Results for films with (010) faces that contain tungsten: work function, mean nearest-neighbour distance and density of states near the Fermi level

This table contains 9 films with (010) faces that contain tungsten together with their work function, mean nearest-neighbour distance and density of states near the Fermi level. None of the values were taken from elsewhere, since I calculated all of them with r2SCAN in VASP.

```json
[
  {"crystal": "W3Mo2(010)", "crystal structure": "Fmmm", "film": "6.7 Å", "work function (eV)": 4.853, "mean nearest-neighbour distance (Å)": 2.6817, "DOS within 0.2 eV of the Fermi level (states/eV per atom)": 0.83},
  {"crystal": "NbW(010)", "crystal structure": "Cmme", "film": "6.8 Å", "work function (eV)": 4.744, "mean nearest-neighbour distance (Å)": 2.7414, "DOS within 0.2 eV of the Fermi level (states/eV per atom)": 0.92},
  {"crystal": "NbWMo(010)", "crystal structure": "Fmm2", "film": "11.3 Å", "work function (eV)": 4.596, "mean nearest-neighbour distance (Å)": 2.7208, "DOS within 0.2 eV of the Fermi level (states/eV per atom)": 0.70},
  {"crystal": "W3MoSi8(010)", "crystal structure": "Cmmm", "film": "11.7 Å", "work function (eV)": 4.562, "mean nearest-neighbour distance (Å)": 2.5436, "DOS within 0.2 eV of the Fermi level (states/eV per atom)": 0.32},
  {"crystal": "WMoSi4(010)", "crystal structure": "Cmmm", "film": "11.7 Å", "work function (eV)": 4.559, "mean nearest-neighbour distance (Å)": 2.5414, "DOS within 0.2 eV of the Fermi level (states/eV per atom)": 0.29},
  {"crystal": "WMo2C3(010)", "crystal structure": "Cm", "film": "5.8 Å", "work function (eV)": 4.426, "mean nearest-neighbour distance (Å)": 2.0882, "DOS within 0.2 eV of the Fermi level (states/eV per atom)": 0.49},
  {"crystal": "VWSi4(010)", "crystal structure": "Cmmm", "film": "7.8 Å", "work function (eV)": 4.405, "mean nearest-neighbour distance (Å)": 2.4906, "DOS within 0.2 eV of the Fermi level (states/eV per atom)": 0.58},
  {"crystal": "Ta2WMoSi8(010)", "crystal structure": "Cmm2", "film": "8.0 Å", "work function (eV)": 4.356, "mean nearest-neighbour distance (Å)": 2.5210, "DOS within 0.2 eV of the Fermi level (states/eV per atom)": 0.43},
  {"crystal": "ZrWSi2(010)", "crystal structure": "Pmc2_1", "film": "5.0 Å", "work function (eV)": 3.952, "mean nearest-neighbour distance (Å)": 2.4974, "DOS within 0.2 eV of the Fermi level (states/eV per atom)": 0.27}
]
```

Of all the crystals in the table, NbW(010) has the highest density of states near the Fermi level (0.92 states/eV per atom) and ZrWSi2(010) the lowest (0.27 states/eV per atom). In general I found that a higher density of states near the Fermi level goes together with a larger work function, but not in every case.

For VWSi4(010) and W3MoSi8(010), the relation is reversed. The density of states near the Fermi level of VWSi4(010) is higher (0.58 states/eV per atom against 0.32 states/eV per atom), but its work function is smaller (4.405 eV against 4.562 eV). The 5 crystals that contain silicon have a mean density of states near the Fermi level of 0.38 states/eV per atom, while the others have a mean of 0.73 states/eV per atom.